Table of density and mean nearest-neighbour distance for crystals of space group C222

Below are the density and mean nearest-neighbour distance of 19 crystals of space group C222. They were calculated, not measured. The method was PBE, and the program was VASP 6.6.1. Unlike the other columns, the mean atomic mass is fixed by the formula.

\begin{tabular}{lrrr}
\hline
crystal & density (g/cm³) & mean nearest-neighbour distance (Å) & mean atomic mass (u) \\
\hline
ZrSi3O8 & 4.1 & 1.818 & 25.29 \\
CsRbK2Br2N2O16 & 2.8 & 1.761 & 30.85 \\
MgZn2O3 & 4.6 & 1.991 & 33.84 \\
Ti2NbMoSi8 & 5.0 & 2.532 & 42.44 \\
Nb2CrSi6 & 5.4 & 2.519 & 45.15 \\
AlGa5P6 & 3.7 & 2.382 & 46.79 \\
Nb2Al5Ga & 5.1 & 2.712 & 48.81 \\
TiTaSiC3 & 6.4 & 1.973 & 48.82 \\
Al8CuAg3 & 4.9 & 2.634 & 50.25 \\
ZrHf2MoSi8 & 6.8 & 2.594 & 64.07 \\
Mg3Te2Se & 4.0 & 2.742 & 67.85 \\
In3Ge2BiS8 & 4.9 & 2.627 & 68.23 \\
Zr2NbGe6 & 7.4 & 2.736 & 79.01 \\
V2WGe6 & 8.8 & 2.605 & 80.17 \\
AlGaIn4As6 & 5.1 & 2.590 & 83.79 \\
Zr2HfTiSe8 & 5.5 & 2.610 & 86.71 \\
Ta2NbGe6 & 10.0 & 2.684 & 98.95 \\
In8AuPd & 8.0 & 2.828 & 122.20 \\
Hg3Te2Se & 8.3 & 2.835 & 155.99 \\
\hline
\end{tabular}

Where the density is higher, the mean atomic mass is mostly higher too. An exception appears with Nb2CrSi6 and Mg3Te2Se. With 5.4 g/cm³, Nb2CrSi6 has the higher density, while Mg3Te2Se has 4.0 g/cm³. The mean atomic mass of Nb2CrSi6, 45.15 u, is lower than the 67.85 u of Mg3Te2Se. The volume per atom of Mg3Te2Se is 28.125 Å³. For Nb2CrSi6 it is 13.874 Å³. This difference outweighs the heavier atoms of Mg3Te2Se. As a result, Mg3Te2Se is less dense than Nb2CrSi6. No crystal in the table exceeds the density of Ta2NbGe6, which is 10.0 g/cm³. None falls below that of CsRbK2Br2N2O16, which is 2.8 g/cm³.

Limitation: the calculations say nothing about whether the crystals can be made. Some exist only on paper.